The table lists 12 crystals that contain molybdenum with their maximum zone-centre phonon frequency without LO shift and formation energy. Every value comes from my PET-OMat-S calculations in UPET.

```
crystal	structure	max. phonon at Γ, no LO shift (cm⁻¹)	formation energy (eV/atom)
Co3Ni3Mo2	Pmmm	240.3	0.0227
FeMoGe2	P2_1	295.8	-0.0512
MoGe	P2_13	297.4	-0.1161
Ti2Al6Mo	C222	344.4	-0.1848
Ni2Mo3Si10	I4/mmm	400.6	-0.2145
Pt4RuMoSi6	Pm	419.7	-0.5910
TaW2MoP4	Amm2	429.6	-0.5983
NbMoN2	Pmm2	600.2	-0.7850
W3Mo5N8	P3m1	624.5	-0.4168
ZrMo2CN2	Imm2	671.0	-0.6268
Zr2TaMoC4	C2/m	686.5	-0.6549
WMoC	P2_12_12	712.1	-0.1236
```

Where the maximum zone-centre phonon frequency without LO shift is higher, the formation energy is mostly lower. WMoC and TaW2MoP4 don't fit the trend. Although WMoC has the higher maximum zone-centre phonon frequency without LO shift (712.1 cm⁻¹ versus 429.6 cm⁻¹), its formation energy is higher: -0.1236 eV/atom against -0.5983 eV/atom.